Values of volume per atom and density in crystals of space group I4/mmm

What follows is a table of volume per atom and density for 9 crystals of space group I4/mmm, computed with SevenNet-l3i5 in SevenNet. The mean atomic mass is fixed by the formula, so it is not something the calculations produced.

```
crystal        mean atomic mass (u)  volume per atom (Å³)  density (g/cm³)
MgIn3                          92.2                25.757              5.9
NdPd2As2                      101.4                19.525              8.6
CeAl2Ir2                      115.7                18.419             10.4
Au2Pt                         196.3                17.284             18.9
Cd2PbO4                        70.9                15.416              7.6
Ba2SrHf4PbO12                  73.8                14.563              8.4
CaCo2P2                        44.0                14.264              5.1
Sr2AlO4                        38.0                13.201              4.8
Zr3GeO8                        39.5                10.944              6.0
```

On the whole, the mean atomic mass goes up with the volume per atom: where the volume per atom is larger, the mean atomic mass is mostly higher too. The tendency does not hold for MgIn3 and Au2Pt. Although MgIn3 has a larger volume per atom (25.757 Å³ against 17.284 Å³), its mean atomic mass (92.2 u) is lower than that of Au2Pt (196.3 u). Of the crystals in the table, MgIn3 has the largest volume per atom (25.757 Å³) and Zr3GeO8 the smallest volume per atom (10.944 Å³).